The following table summarizes calculated bulk modulus and c-axis phonon-limited resistivity at 300 K for 11 crystals of four elements. The calculations employed PBEsol as implemented in the unnamed plane-wave code.

| crystal | bulk modulus (GPa) | c-axis phonon-limited resistivity at 300 K (μΩ cm) |
|---|---|---|
| BaNaTa2O6 (P4/mmm) | 199.89 | 12 |
| TaWMoAs3 (R3) | 201.14 | 13 |
| NbAlCuAg (P4mm) | 150.25 | 15 |
| TiTaVN3 (P-6) | 292.93 | 19 |
| HfTaNb2C4 (I-4m2) | 309.06 | 32 |
| AgAuPd2Sn2 (P-3m1) | 132.27 | 36 |
| TaWSi2Ge2 (P4mm) | 193.70 | 42 |
| Zr2Ti2SiGe (P4mm) | 121.58 | 43 |
| TaNbCN (P-6m2) | 320.19 | 61 |
| MgTi4InC2 (P-6m2) | 117.60 | 116 |
| TaNb4C2N3 (P-6m2) | 319.29 | 176 |

The bulk modulus and the c-axis phonon-limited resistivity at 300 K do not appear to be correlated in any systematic way for these crystals. For the 4 entries that contain carbon, the mean c-axis phonon-limited resistivity at 300 K amounts to 96 μΩ cm, as against 26 μΩ cm for the rest.